We report the band gaps of 17 crystals of space group P-4m2, calculated at the GLLB-SC level with GPAW. Prior to these calculations, all structures were relaxed using PBE. The mean atomic mass requires no calculation, as it is fixed by the chemical formula.

\begin{tabular}{lrr}
\hline
crystal & band gap (eV) & mean atomic mass (u) \\
\hline
ZrHf3O8 & 7.49 & 62.89 \\
AlBN2 & 5.37 & 16.45 \\
HfTiO4 & 4.34 & 48.39 \\
Hf3TiO8 & 4.20 & 59.28 \\
HfSnO4 & 3.71 & 60.20 \\
Zn2SeS & 2.63 & 60.45 \\
AlInP2 & 2.62 & 50.94 \\
MgZn5O6 & 2.62 & 37.27 \\
GeSiC2 & 2.59 & 31.18 \\
GaAlAs2 & 1.59 & 61.64 \\
HfSnC2 & 1.51 & 80.31 \\
AlBP2 & 1.32 & 24.93 \\
AlBAs2 & 1.04 & 46.91 \\
B2SbP & 0.87 & 43.59 \\
Al2Ga4Sb3P3 & 0.73 & 65.92 \\
GaBP2 & 0.73 & 35.62 \\
Si3Ge4Sn & 0.55 & 61.69 \\
\hline
\end{tabular}

The largest band gap in the table belongs to ZrHf3O8 (7.49 eV), and the smallest to Si3Ge4Sn (0.55 eV). For the crystals listed, knowledge of the mean atomic mass gives little indication of the band gap. The band gap declines consistently through AlBN2 5.37 eV, AlBP2 1.32 eV, AlBAs2 1.04 eV, a sequence in which only one element changes, down a single group.